The table lists the density, volume per atom and formation energy of 8 crystals of space group Pm-3m that contain silver, which we calculate with r2SCAN in the unnamed code. We take the mean atomic mass from the formula, not from the calculations.

| crystal | mean atomic mass (u) | density (g/cm³) | volume per atom (Å³) | formation energy (eV/atom) |
|---|---|---|---|---|
| Sc3AgN | 51 | 4.936 | 17.3 | -1.0071 |
| Ag4BrCl3 | 77 | 5.808 | 22.1 | -0.6144 |
| Ag4Br3Cl | 88 | 6.237 | 23.5 | -0.5668 |
| La4MgIn3Ag8 | 112 | 7.920 | 23.4 | -0.3647 |
| La4Mg3InAg8 | 100 | 7.060 | 23.6 | -0.2905 |
| In8Ag3Au | 120 | 8.317 | 23.9 | -0.1173 |
| LiAg2Sn | 85 | 7.801 | 18.2 | -0.1162 |
| Al8NiAg7 | 64 | 6.834 | 15.6 | 0.0013 |

As a tendency, the table pairs a larger volume per atom with a higher mean atomic mass. Sc3AgN and Al8NiAg7 go against this tendency. The volume per atom of Sc3AgN is larger (17.3 Å³ against 15.6 Å³), yet its mean atomic mass is lower (51 u against 64 u). The 3 crystals that contain indium have a mean volume per atom of 23.6 Å³, the others one of 19.3 Å³.